The values in the table were obtained from HSE06 calculations in VASP and cover the minimum direct gaps of 9 crystals that contain antimony. Structural relaxation had been carried out earlier with PBE, and the relaxed structures were used as given. The mean atomic mass was taken from the chemical formula and was not calculated.

```
crystal     structure  mean atomic mass (u)  minimum direct gap (eV)
SbF3        ReO3 type                 44.69                      2.5
KMgSb          P4/nmm                 61.72                      1.9
Al4Sb3As        P-4m2                 68.52                      1.6
B4Sb3As         P-4m2                 60.43                      1.3
GaAlSb2         P-4m2                 85.06                      1.1
AlGa4Sb5          R3m                 91.47                      0.6
Ga4Sb3As        P-4m2                 89.89                      0.5
Al2InSb2As       P3m1                 81.20                      0.3
GaIn2Sb2As       P3m1                102.97                      0.2
```

In this set, the minimum direct gap was largest for SbF3, with 2.5 eV, and smallest for GaIn2Sb2As, with 0.2 eV. Crystals with a larger minimum direct gap mostly had a lower mean atomic mass. The tendency did not hold for AlGa4Sb5 and Al2InSb2As. Although the minimum direct gap of AlGa4Sb5 was larger (0.6 eV, compared with 0.3 eV), its mean atomic mass came out higher (91.47 u, compared with 81.20 u).